### Exercise: comparing formation energy and volume per atom across crystals that contain tantalum

We start from a table of 9 crystals that contain tantalum. The columns give the formation energy and volume per atom, which were obtained from PBEsol calculations run in VASP 6.6.1.

```
crystal     structure  formation energy (eV/atom)  volume per atom (Å³)
TiTaVB3          Imm2                      −0.492                10.920
Ta2MoC3          C2/m                      −0.420                10.712
TaNb3Rh12       Im-3m                      −0.565                14.208
Li4TaCo3O8       R-3m                      −1.776                 8.977
TaAl            P-3m1                      −0.007                16.938
ScTaNO          P-6m2                      −1.970                10.743
Ta3NbNi8         P3m1                      −0.249                12.460
TaNbH2O6          R-3                      −2.071                 8.879
TaNb3WC5          R3m                      −0.492                10.832
```

Comparing the columns, crystals with a higher formation energy mostly have a larger volume per atom as well. A departure from this is found for Ta2MoC3 and TaNb3Rh12. Although the formation energy of Ta2MoC3 is higher (−0.420 eV/atom versus −0.565 eV/atom), its volume per atom is smaller (10.712 Å³ versus 14.208 Å³). Splitting the table helps here. The 3 crystals that contain oxygen average −1.939 eV/atom in formation energy, while the rest average −0.371 eV/atom.